### Crystals that contain silicon, minimum direct gaps

This table holds the calculated minimum direct gaps of 13 crystals that contain silicon. The calculations were done in CP2K at the PBE level. The structures used here come from an earlier relaxation with PBEsol. The mean atomic mass is taken from the formula of each crystal rather than from the calculations.

\begin{tabular}{lrrr}
\hline
crystal & structure & mean atomic mass (u) & minimum direct gap (eV) \\
\hline
MgSiO3 & R-3 & 20.1 & 6.2 \\
HfSi3O8 & C2 & 32.6 & 5.5 \\
BaGa2Si2O8 & P-3 & 35.5 & 4.4 \\
TiSiO4 & F-43m & 23.3 & 4.3 \\
TiSiO4 & P6\_3mc & 23.3 & 4.1 \\
SiGeN2O & P2\_1 & 28.9 & 3.9 \\
Hf2SiGeO8 & P3m1 & 48.8 & 3.7 \\
SiGeO4 & Pmmm & 27.5 & 2.9 \\
Si3SnC4 & P3m1 & 31.4 & 2.8 \\
TiSiO4 & P2/c & 23.3 & 2.7 \\
SiGe5N8 & I-4 & 35.9 & 2.3 \\
SnSiO4 & P321 & 35.1 & 2.3 \\
SrSiB12 & P4/mmm & 17.5 & 0.2 \\
\hline
\end{tabular}

MgSiO3 has the largest minimum direct gap of all entries (6.2 eV), while SrSiB12 has the smallest (0.2 eV). The minimum direct gap does not follow the mean atomic mass in any clear way in this set.